Using GPAW with PBEsol, the change in volume per atom and distance to the site's neighbours were calculated for 7 gold-doped crystals that contain tellurium, and the results are gathered in the table.

```
crystal,crystal structure,defect,change in volume (%),mean distance to neighbours (Å)
SnPb3Te4,P4/mmm,"Au-doped, cell of 32 atoms",-2.1,3.02
Sn4Pb2Te3Se3,P2/m,"Au-doped, cell of 24 atoms",-2.4,2.93
Ge2Sn4Te3Se3,Pm,"Au-doped, cell of 24 atoms",-1.8,2.93
GeTe,R3m,"Au-doped, −1.5% biaxial strain in the (0001) plane, cell of 32 atoms",-1.2,2.92
PdTe,NiAs type,"Au-doped, cell of 32 atoms",0.9,2.85
ZnCu2GeTe4,I-42m,"Au-doped, cell of 32 atoms",0.2,2.68
Zn6TeSeS4,P3m1,"Au-doped, cell of 36 atoms",0.4,2.55
```

At one end of the range sits Au-doped PdTe, with a change in volume per atom of 0.9 %. At the other end is Au-doped Sn4Pb2Te3Se3, with -2.4 %. Broadly, crystals with a larger distance to the site's neighbours tend to have a smaller change in volume per atom. Still, there are departures from the trend, such as Au-doped SnPb3Te4 and Au-doped Sn4Pb2Te3Se3. Here Au-doped SnPb3Te4 has the larger distance to the site's neighbours, at 3.02 Å against 2.93 Å, while its change in volume per atom is larger, at -2.1 % against -2.4 %.